## Computed Young's modulus, elastic constant C11 and elastic constant C12 for crystals of space group R-3m

Here we summarize MACE-MPA-0 calculations in MACE of the Young's modulus, elastic constant C11 and elastic constant C12 for 11 crystals of space group R-3m.

| crystal | Young's modulus (GPa) | C11 (GPa) | C12 (GPa) |
|---|---|---|---|
| YSc4N5 | 352.93 | 380.12 | 82.66 |
| ZrHf2Ti2N5 | 342.60 | 436.09 | 163.34 |
| Co2Ni3O5 | 263.29 | 332.14 | 117.90 |
| Hf2Al3Pd | 201.93 | 250.30 | 80.08 |
| Al2CuB6 | 139.42 | 341.31 | 162.99 |
| Nb2CO | 124.62 | 261.89 | 138.45 |
| MgGa2N2 | 115.03 | 178.16 | 59.34 |
| Fe3Mo3Sn2 | 79.36 | 243.48 | 148.91 |
| Cd2SeS | 73.48 | 99.29 | 44.39 |
| Pb2SeS | 58.37 | 74.74 | 27.25 |
| Li4MgP2 | 40.50 | 75.95 | 18.44 |

The elastic constant C11 and the Young's modulus tend to move in the same direction here, so crystals with a higher elastic constant C11 generally have a higher Young's modulus. One exception is ZrHf2Ti2N5, with an elastic constant C11 of 436.09 GPa and a Young's modulus of 342.60 GPa, compared with YSc4N5, with an elastic constant C11 of 380.12 GPa and a Young's modulus of 352.93 GPa. Its elastic constant C11 is higher, but its Young's modulus is lower. Averaged over the 3 crystals that contain nitrogen, the Young's modulus is 270.19 GPa. For the rest of the table it is 122.62 GPa.